# Calculated density and mean nearest-neighbour distance of crystals that contain lead

We calculated the density and mean nearest-neighbour distance of 10 crystals that contain lead with rVV10, using the unnamed plane-wave code, and collect the results in the table below. Unlike the other columns, the mean atomic mass does not result from the calculations and is obtained from the formula alone. These results do not indicate whether each crystal can be prepared, and some of the structures exist only on paper.

| crystal | density (g/cm³) | mean atomic mass (u) | mean nearest-neighbour distance (Å) |
|---|---|---|---|
| Si4Ge5Pb2C (P3m1) | 5.48 | 75.2 | 2.422 |
| AgPbBrO (P4/nmm) | 6.36 | 102.7 | 2.610 |
| GeSnPb6Se8 (Cm) | 6.82 | 129.1 | 2.767 |
| AlPbTe3 (P-31m) | 6.21 | 123.4 | 2.887 |
| SrPbPI (Pmm2) | 4.26 | 113.2 | 2.909 |
| Pb2TeO (P-4m2) | 8.41 | 139.5 | 2.953 |
| Pb2SeS (P4/nmm) | 7.54 | 131.4 | 3.020 |
| SnPb3TeSe3 (Pm) | 7.24 | 138.1 | 3.050 |
| Ga2Pb2Te5 (P-3m1) | 6.98 | 132.4 | 3.066 |
| PbI2 (P3m1) | 5.97 | 153.7 | 3.280 |

With a mean nearest-neighbour distance of 3.280 Å, PbI2 stands at the upper end of the range, while Si4Ge5Pb2C, at 2.422 Å, marks the lower end. The mean atomic mass and the mean nearest-neighbour distance are positively correlated: where the mean atomic mass is higher, the mean nearest-neighbour distance is usually larger too. Comparing GeSnPb6Se8 and SrPbPI shows a deviation from this behaviour, since GeSnPb6Se8 combines a higher mean atomic mass (129.1 u against 113.2 u) with a mean nearest-neighbour distance that is smaller (2.767 Å against 2.909 Å).